We start from 7 crystals of two elements. For each of them the table gives the density, formation energy and minimum direct gap, calculated at the r2SCAN+D3(BJ) level with VASP.

```
crystal           density (g/cm³)  formation energy (eV/atom)  minimum direct gap (eV)
ZrF4 (Ccce)                  4.61                       -4.00                    6.223
SnCl4 (P2/c)                 3.26                       -1.14                    2.924
SnS2 (CdI2 type)             4.42                       -0.58                    2.252
MnS2 (P-1)                   4.13                       -0.56                    0.408
AsS (C2/c)                   3.56                       -0.20                    2.041
AsS (P-3m1)                  4.27                       -0.10                    0.206
WSe3 (P-42_1m)               4.92                       -0.01                    0.861
```

Of the crystals in the table, WSe3 has the highest formation energy, -0.01 eV/atom, and ZrF4 has the lowest, -4.00 eV/atom. Crystals with a larger minimum direct gap mostly have a lower formation energy, although this is a tendency rather than a strict rule. Compare AsS (C2/c) with MnS2. Although AsS (C2/c) has the larger minimum direct gap of the two (2.041 eV against 0.408 eV), its formation energy of -0.20 eV/atom is higher than the -0.56 eV/atom of MnS2.